**Films with (10-10) faces compared by mean nearest-neighbour distance and surface energy**

For 10 films with (10-10) faces the table gives mean nearest-neighbour distance and surface energy. The numbers were calculated with PET-OMat-S, run in UPET 0.3.1.

<table>
<tr><th>crystal</th><th>crystal structure</th><th>film</th><th>mean nearest-neighbour distance (Å)</th><th>surface energy (J/m²)</th></tr>
<tr><td>Pb3Te2Se(10-10)</td><td>P-3m1</td><td>11.6 Å</td><td>3.041</td><td>0.3</td></tr>
<tr><td>PdTe(10-10)</td><td>NiAs type</td><td>14.4 Å</td><td>2.781</td><td>0.4</td></tr>
<tr><td>ZrHfSn(10-10)</td><td>P-62m</td><td>6.7 Å</td><td>2.956</td><td>1.6</td></tr>
<tr><td>MgSiN2(10-10)</td><td>R-3m</td><td>5.7 Å</td><td>1.895</td><td>3.2</td></tr>
<tr><td>TiReSi(10-10)</td><td>P-62m</td><td>7.8 Å</td><td>2.502</td><td>2.6</td></tr>
<tr><td>AlAs(10-10)</td><td>wurtzite</td><td>13.9 Å</td><td>2.452</td><td>0.6</td></tr>
<tr><td>GaSb(10-10)</td><td>wurtzite</td><td>3.7 Å</td><td>2.654</td><td>0.3</td></tr>
<tr><td>MnAl2Si(10-10)</td><td>P6_3/mmc</td><td>10.3 Å</td><td>2.459</td><td>2.0</td></tr>
<tr><td>NaLi6Sc(10-10)</td><td>R-3m</td><td>7.2 Å</td><td>2.950</td><td>0.4</td></tr>
<tr><td>RbC8(10-10)</td><td>P6/mmm</td><td>17.2 Å</td><td>1.610</td><td>2.4</td></tr>
</table>

The mean surface energy is 2.6 J/m² for the 3 crystals that contain silicon and 0.9 J/m² for all the others. A higher surface energy usually comes with a smaller mean nearest-neighbour distance here, with some exceptions. Compare ZrHfSn(10-10) and GaSb(10-10). The surface energy of ZrHfSn(10-10) is higher (1.6 J/m² against 0.3 J/m²), but its mean nearest-neighbour distance is larger (2.956 Å against 2.654 Å). The same thing happens with TiReSi(10-10) and AlAs(10-10). TiReSi(10-10) has the higher surface energy of the two, 2.6 J/m² compared with 0.6 J/m², and still its mean nearest-neighbour distance of 2.502 Å is larger than that of AlAs(10-10), which is 2.452 Å.